# Work function and mean nearest-neighbour distance across films with (110) faces

In this section we look at 9 films with (110) faces, whose work function and mean nearest-neighbour distance were calculated with LDA in VASP and are given in the table below.

| crystal | crystal structure | film | work function (eV) | mean nearest-neighbour distance (Å) |
|---|---|---|---|---|
| VN(110) | zinc blende | 7.7 Å | 4.811 | 1.82 |
| Hf3C2N(110) | – | 10 Å, N at the surface | 3.301 | 2.18 |
| HfC(110) | rock salt | 9.7 Å | 3.832 | 2.20 |
| Fe2CoNi(110) | P4/mmm | 3.4 Å | 5.118 | 2.37 |
| MnZn2Ni(110) | P4/mmm | 7.4 Å | 4.750 | 2.43 |
| NbAs(110) | I4_1md | 8.5 Å | 4.279 | 2.54 |
| RuGe(110) | CsCl type | 17.0 Å | 5.091 | 2.54 |
| WMo4(110) | I4/m | 14.8 Å | 4.154 | 2.64 |
| InCdAg(110) | Fmmm | 7.0 Å | 4.448 | 2.79 |

The mean nearest-neighbour distance ranges from 1.82 Å for VN(110) up to 2.79 Å for InCdAg(110). Within this set of crystals, the mean nearest-neighbour distance and the work function vary without any clear connection between them.